### Results for crystals of three elements: band gap on the k-point mesh, net spin moment per atom and formation energy

For 12 crystals of three elements, the table gives the band gap on the k-point mesh, net spin moment per atom and formation energy as calculated with PBE+U in VASP. Gaps under 0.1 eV are given as zero.

```
crystal    structure  gap on the k-point mesh (eV)  net moment per atom (μB)  formation energy (eV/atom)
Eu2MgRu2      P4/mbm                          0.00                       3.1                        0.26
Gd3Tl10Fe       Pmmm                          0.00                       1.4                        0.07
Eu2Zn5Si3       P4mm                          0.00                       1.4                       -0.35
EuGaPt          Pnma                          0.00                       2.4                       -0.85
Cr2Co2O7        Fdd2                          1.14                       0.0                       -1.58
Cr2Cd2O5        Ima2                          0.44                       0.7                       -1.73
NbNiO3            P1                          0.00                       0.2                       -2.12
FeAgF4        P2_1/c                          1.68                       0.0                       -2.19
Sr2Cr2O5        Pbam                          1.19                       0.0                       -2.65
NbCrO4        I4_1md                          2.10                       0.5                       -2.75
Sr4MnO6         R-3c                          2.02                       0.3                       -2.82
La8Mn4O17         C2                          0.88                       0.6                       -3.26
```

Averaged over the 3 crystals that contain europium, the net spin moment per atom is 2.3 μB. Over the remaining crystals it is 0.4 μB. On the whole, a larger band gap on the k-point mesh goes with a smaller net spin moment per atom. The tendency does not hold for NbCrO4 and Cr2Co2O7. Although NbCrO4 has a larger band gap on the k-point mesh (2.10 eV, compared with 1.14 eV), its net spin moment per atom is larger: 0.5 μB against 0.0 μB.